I ran B3LYP calculations in PySCF 2.15.1 for 6 crystals that contain tellurium, and the table collects the resulting band gaps. The geometries were relaxed beforehand, using rev-vdW-DF2. I include the mean atomic mass for reference. It depends only on the formula.

```json
[
  {"crystal": "PbTe (rock salt)", "band gap (eV)": 1.8, "mean atomic mass (u)": 167.40},
  {"crystal": "WTe2 (P6_3/mmc)", "band gap (eV)": 1.7, "mean atomic mass (u)": 146.35},
  {"crystal": "MoTe2 (P6_3/mmc)", "band gap (eV)": 1.7, "mean atomic mass (u)": 117.05},
  {"crystal": "MoTeSe (P-6m2)", "band gap (eV)": 1.3, "mean atomic mass (u)": 100.84},
  {"crystal": "Ge4Te2SeS (Pm)", "band gap (eV)": 1.2, "mean atomic mass (u)": 82.09},
  {"crystal": "Ge3SnTeSe3 (Pm)", "band gap (eV)": 1.2, "mean atomic mass (u)": 87.64}
]
```

I see a general tendency for the band gap to be larger when the mean atomic mass is higher. It is a tendency, not a law. The 3 crystals that contain selenium have a mean band gap of 1.2 eV, the others one of 1.7 eV.